**The Poisson's ratio, maximum zone-centre phonon frequency without LO shift and bulk modulus of crystals of space group R-3m**

Here I collect 7 crystals of space group R-3m together with their Poisson's ratio, maximum zone-centre phonon frequency without LO shift and bulk modulus. All values come from my own rigid-ion Morse calculations in LAMMPS 22 Jul 2025.

| crystal | Poisson's ratio | max. phonon at Γ, no LO shift (cm⁻¹) | bulk modulus (GPa) |
|---|---|---|---|
| LiScO2 | 0.3163 | 959.18 | 123.66 |
| Ca3ZnO4 | 0.3159 | 635.09 | 127.69 |
| CaZn3O4 | 0.2722 | 690.53 | 162.72 |
| MgCoO2 | 0.2517 | 683.37 | 163.71 |
| Mg4Zn3O7 | 0.2512 | 721.73 | 177.33 |
| MgZn4O5 | 0.2512 | 719.92 | 185.95 |
| Mg2ScAl3O8 | 0.3221 | 902.61 | 195.15 |

Of the crystals in the table, Mg2ScAl3O8 has the highest bulk modulus (195.15 GPa) and LiScO2 the lowest (123.66 GPa). If there is a connection between Poisson's ratio and bulk modulus in these crystals, the table does not show it clearly. The 4 crystals that contain magnesium have a mean bulk modulus of 180.53 GPa, the others one of 138.02 GPa.